A table of distance to the site's neighbours, change in volume per atom and maximum gap near the Fermi level for point defects in crystals that contain oxygen

The table below lists the distance to the site's neighbours, change in volume per atom and maximum gap near the Fermi level of 12 point defects in crystals that contain oxygen, all calculated with PBEsol in VASP.

```
crystal	crystal structure	defect	mean distance to neighbours (Å)	change in volume (%)	max. gap near the Fermi level (eV)
LaAlO3	Imma	25% Ca	2.6738	-1.21	4.06
MgZnO2	R-3m	Cl-doped, −3% biaxial strain in the (0001) plane, cell of 28 atoms	2.3535	4.15	2.43
SiO2	P3_221	Ga-doped, cell of 27 atoms	1.8124	3.17	5.19
Ga2O3	R-3c	12.5% Zr	2.1166	6.64	2.59
Mg3ZnO4	Cm	12.5% F	2.2106	4.18	1.79
BaTiO3	R3m	Sn-doped, −3% biaxial strain in the (0001) plane, cell of 35 atoms	2.0434	0.59	2.09
BaZrO3	cubic perovskite	16.7% N	2.1742	2.01	1.71
MgCrO4	Cmcm	16.7% Nb	1.8406	1.84	2.23
ScInO3	R-3	12.5% Sn	2.1544	0.83	2.64
HfO2	P2_1/c	12.5% Y	2.2565	2.72	4.12
LiAlO2	R-3m	25% Cd, +1% biaxial strain in the (0001) plane	2.1118	3.17	4.09
MgZn3O4	P3m1	4.17% Sn	2.1755	1.45	0.44
```

No clear link between maximum gap near the Fermi level and distance to the site's neighbours emerges from these rows. Compare LaAlO3 with 25% Ca and LiAlO2 with 25% Cd: nearly equal in maximum gap near the Fermi level (4.06 eV and 4.09 eV), they differ clearly in distance to the site's neighbours (2.6738 Å and 2.1118 Å).